Elastic constant C12, Poisson's ratio, Young's modulus and formation energy in a set of crystals that contain titanium

We consider 15 crystals that contain titanium. Their elastic constant C12, Poisson's ratio, Young's modulus and formation energy were calculated with MACE 0.3.16 at the MACE-MPA-0+D3(BJ) level and are listed below.

\begin{tabular}{lrrrr}
\hline
crystal & C12 (GPa) & Poisson's ratio & Young's modulus (GPa) & formation energy (eV/atom) \\
\hline
BaCaTi2O6 (Fm-3m) & 116 & 0.2492 & 280.1 & -3.2997 \\
BaSr2Ti3O9 (P-3m1) & 106 & 0.2417 & 279.6 & -3.3609 \\
BaSr2Ti4PbO12 (P4/mmm) & 100 & 0.2560 & 263.5 & -3.1539 \\
SrTi2PbO6 (Fm-3m) & 116 & 0.2625 & 259.4 & -2.9543 \\
BaTi2PbO6 (Fm-3m) & 120 & 0.2619 & 254.0 & -2.9151 \\
ScTiTaO6 (P4\_2nm) & 188 & 0.3005 & 247.6 & -3.3201 \\
Ti2SnPbO6 (P4/mmm) & 131 & 0.2932 & 239.6 & -2.4541 \\
Mg4TiSiO8 (F-43m) & 111 & 0.2637 & 238.7 & -3.0413 \\
TiNiSi (half-Heusler) & 118 & 0.2961 & 195.6 & -0.7448 \\
Ba2SrTi3O9 (P3m1) & 81 & 0.2745 & 171.4 & -3.3387 \\
TiPbSeO2 (P4/mmm) & 118 & 0.2839 & 140.6 & -1.7311 \\
Hf3TiO8 (P-43m) & 140 & 0.4229 & 106.9 & -3.6335 \\
ZrTiPb2O6 (Fm-3m) & 109 & 0.4436 & 58.2 & -2.5487 \\
ZrTiSe2S2 (P3m1) & 31 & 0.3015 & 52.5 & -1.3709 \\
TiNiCl6 (R3) & 16 & 0.2683 & 23.0 & -1.3709 \\
\hline
\end{tabular}

As the Poisson's ratio increases, the Young's modulus mostly decreases. Not every pair follows this pattern. For ScTiTaO6 the Poisson's ratio is 0.3005 and for TiNiCl6 it is 0.2683, so ScTiTaO6 has the higher Poisson's ratio, yet the Young's modulus of ScTiTaO6, 247.6 GPa, is higher than the 23.0 GPa of TiNiCl6. For the 5 crystals that contain barium, the Poisson's ratio averages 0.2567, against 0.3136 for the other crystals. With Poisson's ratio values of 0.3005 and 0.3015, ScTiTaO6 and ZrTiSe2S2 are close in this respect. Their Young's moduli, 247.6 GPa and 52.5 GPa, are not.